Films with (11-20) faces: mean nearest-neighbour distance and ionisation energy

Below, 9 films with (11-20) faces are listed together with their mean nearest-neighbour distance and ionisation energy. All values were computed in the unnamed plane-wave code with PBEsol.

| crystal | crystal structure | film | mean nearest-neighbour distance (Å) | ionisation energy (eV) |
|---|---|---|---|---|
| ZnS(11-20) | R3m | 3.8 Å | 2.23 | 6.1 |
| Mg2Zn3S5(11-20) | R3m | 7.7 Å | 2.30 | 6.2 |
| Zn4TeSe2S(11-20) | P3m1 | 4.0 Å | 2.34 | 5.9 |
| Zn2Cd3Se2S3(11-20) | R3m | 8.1 Å | 2.39 | 5.9 |
| NaLiCl2(11-20) | R-3m | 11.3 Å | 2.49 | 6.4 |
| Hg5Ge3Pb2S5(11-20) | – | 9 Å, Pb at the surface | 2.54 | 4.2 |
| In2SbAs(11-20) | R3m | 4.5 Å | 2.66 | 5.0 |
| AlGa2InSb4(11-20) | R3m | 8.8 Å | 2.67 | 4.7 |
| Mn3Cd2Te5(11-20) | R3m | 9.0 Å | 2.68 | 4.6 |

With 6.4 eV, NaLiCl2(11-20) has the highest ionisation energy of all entries, whereas the ionisation energy of Hg5Ge3Pb2S5(11-20), 4.2 eV, is the lowest. A larger mean nearest-neighbour distance is, for most entries, accompanied by a lower ionisation energy. This does not apply to every pair. NaLiCl2(11-20) has a larger mean nearest-neighbour distance than ZnS(11-20) (2.49 Å and 2.23 Å) and nevertheless a higher ionisation energy (6.4 eV and 6.1 eV). The 4 crystals that contain zinc have a mean ionisation energy of 6.0 eV, compared with 5.0 eV for the others.